# A table of films that contain arsenic with electron affinity, ionisation energy and band gap

Here are 13 films that contain arsenic. We calculated their electron affinity, ionisation energy and band gap with PBE, using CP2K. The geometries here were relaxed with PBEsol first. These calculations used them as they were.

```
crystal          crystal structure                    film  electron affinity (eV)  ionisation energy (eV)  band gap (eV)
AlGa3As2P2(010)                 Cm                   9.8 Å                     4.4                     5.2           0.86
Ga3As2P(100)                  Imm2                   5.9 Å                     4.9                     5.1           0.25
Al2GaAs2P(100)                Imm2                   7.9 Å                     4.2                     5.3           1.11
GaInAsN(11-20)                P3m1                   5.6 Å                     4.6                     5.1           0.49
Ga5SbAs2P2(100)              I-4m2                   8.0 Å                     4.0                     4.6           0.61
Al6Sb3As2P(010)                 Cm                  12.5 Å                     4.3                     5.0           0.65
In6AsP5(010)                    Cm                  18.8 Å                     4.3                     5.2           0.87
In3As2P(110)                     –  13 Å, P at the surface                     4.4                     5.0           0.59
SrAs2O6(11-20)               P-31m                   4.9 Å                     3.5                     6.6           3.06
HfCdAs2O8(100)               I-4m2                   3.4 Å                     4.9                     6.9           2.00
In5As3P2(110)                    –  11 Å, P at the surface                     4.3                     5.0           0.68
Al5Sb4As(11-20)                R3m                   8.6 Å                     4.2                     5.0           0.75
Ga2AsP(11-20)                 P3m1                   5.9 Å                     4.5                     5.4           0.91
```

The ionisation energy runs from 4.6 eV for Ga5SbAs2P2(100) up to 6.9 eV for HfCdAs2O8(100). Now compare the band gap with the ionisation energy. A larger band gap mostly comes with a higher ionisation energy. But look at Ga5SbAs2P2(100) and Ga3As2P(100). Ga5SbAs2P2(100) has the larger band gap, 0.61 eV against 0.25 eV. Yet its ionisation energy is lower: 4.6 eV against 5.1 eV. Same thing with Al6Sb3As2P(010) and GaInAsN(11-20). Look at band gap first. Al6Sb3As2P(010) is at 0.65 eV and GaInAsN(11-20) is at 0.49 eV, so Al6Sb3As2P(010) has the larger band gap. Now ionisation energy. Al6Sb3As2P(010) is at 5.0 eV and GaInAsN(11-20) is at 5.1 eV. So the ionisation energy of Al6Sb3As2P(010) is lower.